Volume per atom and density: calculated values for crystals that contain gallium

The 10 crystals that contain gallium in this table are compared by volume per atom and density. The calculations used PBE and were run in VASP.

```
crystal            volume per atom (Å³)  density (g/cm³)
HfGaHg (P-6m2)                   19.430           12.785
Ga2FeAg (Amm2)                   15.492            8.124
Lu2GaInO6 (P-6m2)                13.087            8.000
TaGaO4 (I4_1/amd)                11.366            7.662
GaInN2 (I-42d)                   13.765            6.410
Ga6Sb2As3P (P3m1)                20.865            6.085
Ga3As2N (I-4m2)                  19.169            5.386
GaInSbAs (Cm)                    29.824            5.306
Ga6As3P2N (P31m)                 20.401            4.877
Sc4GaB2N7 (Cm)                   11.688            3.747
```

The table shows no clear relation between density and volume per atom. To obtain the density, divide the mean atomic mass by the volume per atom. If mass is given in u and volume in Å³, the factor 1.6605 converts the result to g/cm³. Although the density of Ga3As2N (5.386 g/cm³) is close to that of GaInSbAs (5.306 g/cm³), the volume per atom of Ga3As2N is 19.169 Å³, clearly different from the 29.824 Å³ of GaInSbAs. Among the 4 crystals that contain arsenic, the volume per atom averages 22.565 Å³, and among the others it averages 14.138 Å³. The volume per atom is largest for GaInSbAs (29.824 Å³) and smallest for TaGaO4 (11.366 Å³).

These calculations say nothing about whether each crystal can be made. Some of the crystals exist only on paper.